# Calculated formation energy, longitudinal speed of sound, minimum optical phonon frequency and Debye temperature for crystals that contain vanadium

We calculated formation energy, longitudinal speed of sound, minimum optical phonon frequency and Debye temperature for 7 crystals that contain vanadium with PET-MAD-S 1.6, running UPET. The values follow.

```
crystal	structure	formation energy (eV/atom)	longitudinal speed of sound (km/s)	min. optical phonon at Γ (cm⁻¹)	elastic Debye temperature (K)
V3W5	Im-3m	-0.12	4.8	135	339.0
TiVSiGe	Pm	-0.33	5.9	86	399.1
NbVRuC	P-6m2	-0.40	6.2	40	420.7
NbVSi2	Pmmm	-0.26	6.5	-163	465.9
ThVB4	Cmmm	-0.72	6.9	128	648.0
TiVSi2	R-3m	-0.26	7.0	231	506.1
Ti2VMoN4	Cm	-1.39	8.5	166	732.0
```

Formation energy ranges from -1.39 eV/atom for Ti2VMoN4 to -0.12 eV/atom for V3W5. As a rule, though not in every case, the crystals with a higher Debye temperature have a lower formation energy. The tendency fails for TiVSi2 and NbVRuC: Debye temperature 506.1 K against 420.7 K, formation energy -0.26 eV/atom against -0.40 eV/atom. The crystal with the higher Debye temperature, TiVSi2, has the higher formation energy. The formation energy averages -0.28 eV/atom among the 3 crystals that contain silicon and -0.66 eV/atom among the rest. The table lists some phonon frequencies as negative. These are imaginary frequencies and show that this form of the structure is not stable.